The table below lists density of states near the Fermi level and distance to the site's neighbours for 17 point defects in crystals that contain scandium, all calculated at the PBEsol level with Quantum ESPRESSO.

| crystal | crystal structure | defect | DOS within 0.4 eV of the Fermi level (states/eV per atom) | mean distance to neighbours (Å) |
|---|---|---|---|---|
| LiScTaS4 | P2/m | 12.5% Cl | 0.3 | 2.90 |
| Sc2BC2 | I4/mmm | Ti-doped, cell of 25 atoms | 0.3 | 2.21 |
| YSc6N7 | R-3m | 4.76% O | 0.1 | 2.29 |
| ScIr2 | cubic Laves | Ti-doped, cell of 24 atoms | 0.8 | 3.04 |
| Sc2SnS4 | P4/mmm | 6.25% N | 0.3 | 2.37 |
| YSc2N3 | P-3m1 | Ge-doped, cell of 24 atoms | 0.2 | 2.53 |
| ScAlInAs3 | P3m1 | 16.7% C | 0.4 | 2.40 |
| ScTi3N4 | R-3m | 8.33% Nb | 0.4 | 2.15 |
| Sc2ZrAs2S2 | Pmmm | Se-doped, cell of 28 atoms | 0.4 | 2.71 |
| Sc3Ir2RuP3 | Amm2 | 8.33% As | 0.5 | 2.60 |
| Sc3ZrN4 | Pm-3m | P-doped, cell of 32 atoms | 0.2 | 2.40 |
| ScRu2 | P6_3/mmc | 25% Hf | 1.0 | 3.03 |
| Sc | hcp | Ti-doped, cell of 36 atoms | 1.7 | 3.15 |
| ScN | rock salt | Ta-doped, cell of 32 atoms | 0.1 | 2.15 |
| ScAuSi | P-6m2 | 25% Ti | 0.3 | 2.92 |
| ScTe | P6_3/mmc | 25% Y | 0.5 | 3.03 |
| YSc7N8 | C2/m | 6.25% O | 0.1 | 2.30 |

The 6 crystals that contain nitrogen have a mean distance to the site's neighbours of 2.30 Å, and the others one of 2.76 Å. As a rule, a higher density of states near the Fermi level goes along with a larger distance to the site's neighbours in this table. The trend does not hold for ScTi3N4 with 8.33% Nb and Ge-doped YSc2N3. Although ScTi3N4 with 8.33% Nb has the higher density of states near the Fermi level (0.4 states/eV per atom against 0.2 states/eV per atom), its distance to the site's neighbours is smaller: 2.15 Å against 2.53 Å. ScAlInAs3 with 16.7% C and LiScTaS4 with 12.5% Cl also go against the tendency. Although the density of states near the Fermi level of ScAlInAs3 with 16.7% C is higher (0.4 states/eV per atom against 0.3 states/eV per atom), its distance to the site's neighbours of 2.40 Å is smaller than the 2.90 Å found for LiScTaS4 with 12.5% Cl.